# Crystals of space group Cm that contain sulfur: band gaps

We calculated the band gaps of 9 crystals of space group Cm that contain sulfur with TPSS, using VASP 6.6.1, and collected the results in the table. The structures used here come from an earlier relaxation with r2SCAN, a different method. Unlike the other columns, the mean atomic mass comes from the chemical formula, not from the calculations.

| crystal | mean atomic mass (u) | band gap (eV) |
|---|---|---|
| TiSn3TeSe3S4 | 74.73 | 0.00 |
| Cu2HgPbSeS3 | 88.75 | 0.00 |
| TiSn3Te3SeS4 | 82.83 | 0.00 |
| HfCu2HgSeS3 | 85.17 | 0.56 |
| Hf2Sn2S5O3 | 66.89 | 0.58 |
| MgCd2HgS4 | 72.24 | 1.29 |
| MgZnCd2S4 | 55.34 | 1.84 |
| Na3Y3Se5S | 63.55 | 2.00 |
| NaYSeS | 55.73 | 2.14 |

As a rule, the higher the mean atomic mass, the smaller the band gap, though not without exceptions. Not every pair follows this. For HfCu2HgSeS3 and TiSn3TeSe3S4 the mean atomic mass is 85.17 u and 74.73 u, and the band gap is 0.56 eV and 0.00 eV, so HfCu2HgSeS3 has the higher mean atomic mass but the larger band gap. Averaged over the 3 crystals that contain tin, the band gap is 0.19 eV. The remaining crystals average 1.31 eV.